Computed lattice parameter a and effective electron mass for crystals of space group Pmm2 that contain oxygen

Below are the lattice parameter a and effective electron mass for 8 crystals of space group Pmm2 that contain oxygen. I computed every value with rVV10 in the unnamed code.

```
crystal,a (Å),electron mass (mₑ)
ZnSn3O4,3.8889,0.6
HfTa2GeO8,3.4251,0.8
LaNbPb2O6,4.0386,0.4
NbPb2SbO6,4.0038,0.5
LaTaPb2O6,4.0253,0.4
TaSn2BiO6,3.9244,0.6
ScTaPb2O6,4.0656,0.3
TaPb2BiO6,3.9749,0.5
```

I see a tendency for the lattice parameter a to be smaller where the effective electron mass is larger. I split the table: the 5 crystals that contain lead average 4.0216 Å in lattice parameter a, the remaining ones 3.7461 Å.